Films that contain nitrogen: ionisation energy, electron affinity and band gap

All values in the table are calculated results: the ionisation energy, electron affinity and band gap of 11 films that contain nitrogen, obtained with PBE in GPAW. We did not relax the structures in this step. They had already been relaxed with LDA.

| crystal | crystal structure | film | ionisation energy (eV) | electron affinity (eV) | band gap (eV) |
|---|---|---|---|---|---|
| Ga3As2N(10-10) | – | 10 Å, N at the surface | 4.72 | 4.486 | 0.23 |
| Al2Ga2In2As5N(11-20) | – | 8 Å, N at the surface | 4.97 | 3.954 | 1.02 |
| Al4As3N(10-10) | – | 14 Å, N at the surface | 4.72 | 3.686 | 1.03 |
| ScAlN2(110) | P4/mmm | 12.8 Å | 3.53 | 2.314 | 1.22 |
| Si15As2N18(0001) | – | 7 Å, As at the surface | 5.32 | 4.096 | 1.22 |
| Si15P2N18(0001) | – | 7 Å, P at the surface | 5.80 | 4.317 | 1.48 |
| Si15Sb2N18(0001) | – | 7 Å, Sb at the surface | 5.22 | 3.643 | 1.58 |
| Si3N4(0001) | – | 7 Å, N at the surface | 5.71 | 3.790 | 1.92 |
| AlN(10-10) | wurtzite | 10.7 Å | 5.60 | 2.871 | 2.73 |
| Si2N2O(010) | Cmc2_1 | 8.2 Å | 6.26 | 3.053 | 3.21 |
| BN(11-20) | wurtzite | 5.1 Å | 6.38 | 2.447 | 3.94 |

The band gap ranges from 0.23 eV for Ga3As2N(10-10) up to 3.94 eV for BN(11-20). When we compare the band gap with the ionisation energy, we see that a larger band gap usually comes with a higher ionisation energy. One case that goes against this is ScAlN2(110) compared with Al2Ga2In2As5N(11-20). With a band gap of 1.22 eV against 1.02 eV, ScAlN2(110) has the larger band gap, but its ionisation energy of 3.53 eV is lower than the 4.97 eV of Al2Ga2In2As5N(11-20). AlN(10-10) and Si15P2N18(0001) also break the pattern: AlN(10-10) has the larger band gap (2.73 eV against 1.48 eV), yet its ionisation energy of 5.60 eV is lower than the 5.80 eV of Si15P2N18(0001). On average, the band gap is 0.88 eV for the 4 crystals that contain arsenic and 2.30 eV for the rest.